# The band gap, surface energy and ionisation energy of films that contain magnesium from calculation

We calculated the band gap, surface energy and ionisation energy of 16 films that contain magnesium with PBE in VASP and list the results below.

\begin{tabular}{lrrrrr}
\hline
crystal & crystal structure & film & band gap (eV) & surface energy (J/m²) & ionisation energy (eV) \\
\hline
CaMgGe(110) & half-Heusler & 4.8 Å & 0.58 & 0.625 & 3.30 \\
Mg2Ge(111) & antifluorite & 3.7 Å & 0.61 & 0.619 & 3.53 \\
Mg6SiGeSn(100) & Imm2 & 4.6 Å & 0.47 & 0.614 & 3.81 \\
Mg2Si(110) & antifluorite & 11.2 Å & 0.25 & 0.821 & 3.96 \\
Mg4CdO5(010) & Immm & 4.4 Å & 2.11 & 0.695 & 5.12 \\
MgCd2Te3(11-20) & P3m1 & 9.3 Å & 1.68 & 0.232 & 5.49 \\
MgSnN2(11-20) & P3m1 & 3.5 Å & 1.24 & 1.093 & 5.53 \\
CaMgH4(100) & P2\_1/m & 11.5 Å & 2.60 & 0.707 & 5.80 \\
MgZn3O4(11-20) & P3m1 & 8.2 Å & 1.64 & 1.000 & 5.86 \\
MgZn4Se4S(11-20) & R3m & 4.0 Å & 2.43 & 0.247 & 5.88 \\
MgH2(100) & rutile & 9.0 Å & 3.44 & 0.549 & 6.10 \\
MgCdSe2(11-20) & P3m1 & 4.3 Å & 2.58 & 0.277 & 6.19 \\
MgC2(001) & I4/mmm & 11.3 Å & 2.41 & 1.030 & 6.77 \\
MgWO4(010) & P2/c & 11.5 Å & 3.52 & 0.473 & 7.00 \\
MgNb2O6(100) & P-42\_1m & 9.5 Å & 3.11 & 0.756 & 7.74 \\
MgTa2O6(100) & P4\_2/mnm & 7.2 Å & 3.12 & 1.030 & 7.97 \\
\hline
\end{tabular}

The smallest band gap, 0.25 eV, belongs to Mg2Si(110), and the largest, 3.52 eV, to MgWO4(010). Ordered by ionisation energy, the crystals fall roughly into the same order of band gap. One departure from this trend concerns MgC2(001) and CaMgH4(100). Although the ionisation energy of MgC2(001) is higher (6.77 eV versus 5.80 eV), its band gap is smaller (2.41 eV versus 2.60 eV). Of the crystals listed, 3 contain germanium. Their band gap averages 0.55 eV, that of the others 2.32 eV.